Calculations with PBE, run in SIESTA 5.4.2, provide the Drude plasma energy, basal-plane product of resistivity and mean free path and density of states near the Fermi level of the 10 crystals of space group R-3m listed below.

```
crystal  Drude plasma energy (eV)  basal-plane product of resistivity and mean free path (×10⁻¹⁶ Ω m²)  DOS within 0.2 eV of the Fermi level (states/eV per atom)
RhRu                         9.08                                                                3.845                                                      1.066
RuMo                         8.48                                                                4.228                                                      1.052
Y2C                          2.46                                                               14.796                                                      0.926
AuPt                         6.68                                                                7.504                                                      0.588
Ba2N                         2.24                                                               22.882                                                      0.574
LiAg                         7.71                                                                8.440                                                      0.320
Ca2N                         2.75                                                               22.127                                                      0.289
CaSi2                        2.29                                                               48.051                                                      0.231
Li3In2                       5.35                                                               15.291                                                      0.217
CaGe2                        2.01                                                               76.460                                                      0.156
```

A larger basal-plane product of resistivity and mean free path is usually accompanied by a lower Drude plasma energy in this table. Not every crystal fits. LiAg has a larger basal-plane product of resistivity and mean free path than AuPt (8.440 ×10⁻¹⁶ Ω m² against 7.504 ×10⁻¹⁶ Ω m²), but a higher Drude plasma energy (7.71 eV against 6.68 eV). The 3 crystals that contain calcium have a mean Drude plasma energy of 2.35 eV, compared with 6.00 eV for the others. The extremes of the Drude plasma energy in this set are RhRu, at 9.08 eV, and CaGe2, at 2.01 eV, the former being the highest and the latter the lowest.